### Calculated degree of spin polarisation near the Fermi level, Fermi velocity and maximum atomic spin moment for crystals of three elements

The following degree of spin polarisation near the Fermi level, Fermi velocity and maximum atomic spin moment of 9 crystals of three elements were calculated with PySCF 2.15.1 at the WC level. Structures used here come from an earlier relaxation with PBEsol.

```
crystal  structure  degree of spin polarisation (%)  mean Fermi velocity (×10⁵ m/s)  max. spin moment of an atom (μB)
MnGaPd2    Heusler                             18.6                            6.87                               4.2
LiGdAg2     P4/mmm                             15.6                            5.73                               7.5
MnCo2Si    Heusler                            100.0                            5.18                               3.2
Fe2CoNi       Pmmm                             60.0                            3.13                               2.7
KPrH2        P-3m1                             29.5                            2.70                               2.6
VCrBi2       P-3m1                             63.5                            2.54                               3.5
PrCdAu2    Heusler                             84.1                            1.11                               2.4
PrCdHg2    Heusler                             92.0                            0.80                               2.5
PrTl2Cd    Heusler                             90.7                            0.80                               2.6
```

Averaged over the 3 crystals that contain cadmium, the Fermi velocity is 0.90 ×10⁵ m/s, compared with 4.36 ×10⁵ m/s for the rest. As a rule, though not strictly, Fermi velocities and maximum atomic spin moments rise together in this table. Fe2CoNi and VCrBi2 go against this tendency: Fe2CoNi has the higher Fermi velocity (3.13 ×10⁵ m/s against 2.54 ×10⁵ m/s), yet its maximum atomic spin moment is smaller (2.7 μB against 3.5 μB).